Listed below are 9 films that contain hafnium and their mean nearest-neighbour distance, surface energy and work function, each computed in VASP 6.6.1 with r2SCAN.

| crystal | crystal structure | film | mean nearest-neighbour distance (Å) | surface energy (J/m²) | work function (eV) |
|---|---|---|---|---|---|
| HfTi4N5(010) | Immm | 4.3 Å | 2.079 | 1.6 | 2.6 |
| HfTi2CN2(010) | Imm2 | 8.7 Å | 2.089 | 1.6 | 2.9 |
| HfMoN2(11-20) | P-6m2 | 7.2 Å | 2.066 | 1.3 | 3.1 |
| Hf2SeN2(10-11) | P-3m1 | 8.4 Å | 2.188 | 2.2 | 3.2 |
| HfTa2C3(010) | Immm | 6.7 Å | 2.187 | 1.7 | 3.3 |
| HfTi3N2(010) | Amm2 | 6.9 Å | 2.063 | 2.4 | 3.6 |
| Hf2SiC(100) | Imm2 | 6.2 Å | 2.164 | 1.8 | 3.8 |
| HfNi2Si(001) | Pmma | 6.0 Å | 2.392 | 2.6 | 4.2 |
| HfReSi(10-10) | P-62m | 12.0 Å | 2.558 | 3.0 | 4.3 |

The work functions roughly follow the surface energies, with the larger work functions found mostly among the crystals of higher surface energy. This does not hold for HfTi4N5(010) compared with HfMoN2(11-20). With a higher surface energy, 1.6 J/m² versus 1.3 J/m², HfTi4N5(010) nonetheless has a smaller work function, 2.6 eV versus 3.1 eV. For the subset of 3 crystals that contain silicon, the average work function amounts to 4.1 eV, whereas the other crystals average 3.1 eV.